# On the maximum zone-centre phonon frequency without LO shift, density and volume per atom of crystals of three elements

The table lists maximum zone-centre phonon frequency without LO shift, density and volume per atom for 9 crystals of three elements, calculated with vdW-DF3-opt2 in Quantum ESPRESSO 7.5. Mean atomic masses come directly from the formulas, not from the calculations.

```
crystal      structure  max. phonon at Γ, no LO shift (cm⁻¹)  density (g/cm³)  mean atomic mass (u)  volume per atom (Å³)
TiAlPt2         P4/mmm                                 329.3            13.00                   116                14.846
MgGa2Se4          R-3m                                 310.1             4.68                    69                24.331
GaInS3        P6_3/mmc                                 361.0             4.36                    56                21.364
InNiSb    half-Heusler                                 153.0             8.06                    98                20.278
Ca2Ti2O5        P4/mmm                                 624.9             3.91                    28                12.065
Ti2Pb2O5        P4/mmm                                 522.5             7.87                    66                13.841
MgZnS2           P-4m2                                 349.8             3.03                    38                21.097
GeSb2Te4           R3m                                 177.3             6.21                   118                31.559
InNi2Cu         P4/mmm                                 244.0             9.48                    74                12.956
```

- The maximum zone-centre phonon frequency without LO shift spans from 153.0 cm⁻¹ for InNiSb to 624.9 cm⁻¹ for Ca2Ti2O5.
- Crystals whose mean atomic mass is higher tend to have a lower maximum zone-centre phonon frequency without LO shift.
- This does not hold for TiAlPt2 and InNi2Cu. Although TiAlPt2 has the higher mean atomic mass (116 u against 74 u), its maximum zone-centre phonon frequency without LO shift of 329.3 cm⁻¹ is higher than the 244.0 cm⁻¹ of InNi2Cu.
- For the 3 entries that contain titanium, the mean maximum zone-centre phonon frequency without LO shift comes to 492.2 cm⁻¹, compared with 265.9 cm⁻¹ for the rest.